Each of the 12 films that contain antimony below is given with its surface energy, density of states near the Fermi level and work function. These were calculated with PBEsol in the unnamed plane-wave code.

```
crystal          crystal structure    film  surface energy (J/m²)  DOS within 0.2 eV of the Fermi level (states/eV per atom)  work function (eV)
PaSb2(100)                  P4/nmm   4.3 Å                  1.089                                                       1.01               4.710
La2SbTe3(100)               P4/nmm   4.4 Å                  0.627                                                       0.53               5.109
In2AuSb3(010)                 Imm2  14.0 Å                  0.421                                                       0.40               4.658
LaAgSb2(100)                P4/nmm   6.6 Å                  1.048                                                       0.57               4.135
GaPd2Sb(100)                Pmn2_1   5.6 Å                  1.175                                                       0.56               4.634
ThSbTe(100)                 P4/nmm  10.9 Å                  0.914                                                       0.64               3.824
GeSb2Te4(10-11)               R-3m   3.7 Å                  0.428                                                       0.51               4.887
TiCrSb2(10-10)               P-3m1  10.5 Å                  1.264                                                       0.63               4.778
InSb(100)                    I-4m2  11.6 Å                  0.331                                                       0.37               4.470
ZnSiSb2(11-20)                 R3m   6.4 Å                  0.442                                                       0.51               4.916
Ni3Sn2Sb2(001)                C2/m  10.2 Å                  0.864                                                       0.48               4.462
BaZnPdSb2(110)              P4/nmm   7.1 Å                  0.711                                                       0.50               3.853
```

- PaSb2(100) has the highest density of states near the Fermi level in the table, 1.01 states/eV per atom. InSb(100) has the lowest density of states near the Fermi level, 0.37 states/eV per atom.
- Where the surface energy is higher, the density of states near the Fermi level is mostly higher as well.
- Not every pair fits. For GaPd2Sb(100) the surface energy is 1.175 J/m², for ThSbTe(100) it is 0.914 J/m², so GaPd2Sb(100) has the higher surface energy. Its density of states near the Fermi level, 0.56 states/eV per atom, is still lower than that of ThSbTe(100), 0.64 states/eV per atom.